**Table of maximum gap near the Fermi level and maximum atomic spin moment for point defects in crystals that contain hafnium**

We calculated the maximum gap near the Fermi level and maximum atomic spin moment of 10 point defects in crystals that contain hafnium with PBEsol, using Quantum ESPRESSO. The results are listed below.

| crystal | crystal structure | defect | max. gap near the Fermi level (eV) | max. spin moment of an atom (μB) |
|---|---|---|---|---|
| HfGeO4 | I4_1/a | Al-doped, cell of 24 atoms | 4.3 | 0.10 |
| HfO2 | P2_1/c | La-doped, cell of 24 atoms | 4.1 | 0.14 |
| ZrHfSi2O8 | I-4 | Si vacancy (site 2 of 2), cell of 23 atoms | 3.8 | 0.65 |
| ZrHfO4 | P-4m2 | 6.25% N, −1% biaxial strain in the (001) plane | 3.3 | 0.48 |
| HfTiO4 | P2_12_12 | Ti vacancy, cell of 23 atoms | 2.3 | 0.58 |
| ZrHf2TiO8 | C2/m | Hf vacancy, cell of 35 atoms | 2.3 | 0.51 |
| MgHfTiO5 | C2/m | La-doped, cell of 48 atoms | 2.3 | 0.42 |
| Li2HfMoO6 | R3 | Li-on-Hf antisite, cell of 40 atoms | 1.8 | 0.55 |
| Hf2N2O | C2/m | Hf vacancy (next to 4 N and 3 O), cell of 29 atoms | 1.1 | 0.28 |
| Hf5GeN8 | Pm | 6.25% C | 1.0 | 0.46 |

No clear trend links the maximum atomic spin moment to the maximum gap near the Fermi level across these crystals. The 3 crystals that contain zirconium have a mean maximum atomic spin moment of 0.55 μB, the others a mean of 0.36 μB. Of all entries, the Si vacancy in ZrHfSi2O8 has the largest maximum atomic spin moment (0.65 μB) and Al-doped HfGeO4 the smallest maximum atomic spin moment (0.10 μB).